## Density of states near the Fermi level and maximum atomic spin moment for a set of crystals of four elements

Calculations with PBE in SIESTA supply the density of states near the Fermi level and maximum atomic spin moment of 11 crystals of four elements, and these values make up the table below.

```json
[
  {"crystal": "BaTiAl4Au4", "structure": "P4mm", "DOS within 0.2 eV of the Fermi level (states/eV per atom)": 0.6, "max. spin moment of an atom (μB)": 1.04},
  {"crystal": "LuCoNiO4", "structure": "R3m", "DOS within 0.2 eV of the Fermi level (states/eV per atom)": 0.6, "max. spin moment of an atom (μB)": 1.58},
  {"crystal": "FeNiPtW", "structure": "P4mm", "DOS within 0.2 eV of the Fermi level (states/eV per atom)": 0.8, "max. spin moment of an atom (μB)": 2.89},
  {"crystal": "Fe3GeS4O", "structure": "P-6m2", "DOS within 0.2 eV of the Fermi level (states/eV per atom)": 0.9, "max. spin moment of an atom (μB)": 3.49},
  {"crystal": "Co2Ni2SiGe", "structure": "P3m1", "DOS within 0.2 eV of the Fermi level (states/eV per atom)": 0.8, "max. spin moment of an atom (μB)": 0.34},
  {"crystal": "Mn6Ga2CN", "structure": "P4/mmm", "DOS within 0.2 eV of the Fermi level (states/eV per atom)": 0.8, "max. spin moment of an atom (μB)": 1.36},
  {"crystal": "CaMnSO", "structure": "Pmmm", "DOS within 0.2 eV of the Fermi level (states/eV per atom)": 0.3, "max. spin moment of an atom (μB)": 3.81},
  {"crystal": "Fe3Ir3AsP2", "structure": "Pm", "DOS within 0.2 eV of the Fermi level (states/eV per atom)": 0.5, "max. spin moment of an atom (μB)": 2.59},
  {"crystal": "CrFeNiPt", "structure": "P4mm", "DOS within 0.2 eV of the Fermi level (states/eV per atom)": 0.9, "max. spin moment of an atom (μB)": 2.84},
  {"crystal": "Co3RuSi3Ge", "structure": "R3", "DOS within 0.2 eV of the Fermi level (states/eV per atom)": 0.6, "max. spin moment of an atom (μB)": 0.31},
  {"crystal": "BaRu2PbO6", "structure": "P4/mmm", "DOS within 0.2 eV of the Fermi level (states/eV per atom)": 0.6, "max. spin moment of an atom (μB)": 1.01}
]
```

No consistent connection between the maximum atomic spin moment and the density of states near the Fermi level can be discerned in these data. Averaged over the 3 crystals that contain cobalt, the maximum atomic spin moment is 0.74 μB. For the remaining crystals the mean is 2.38 μB.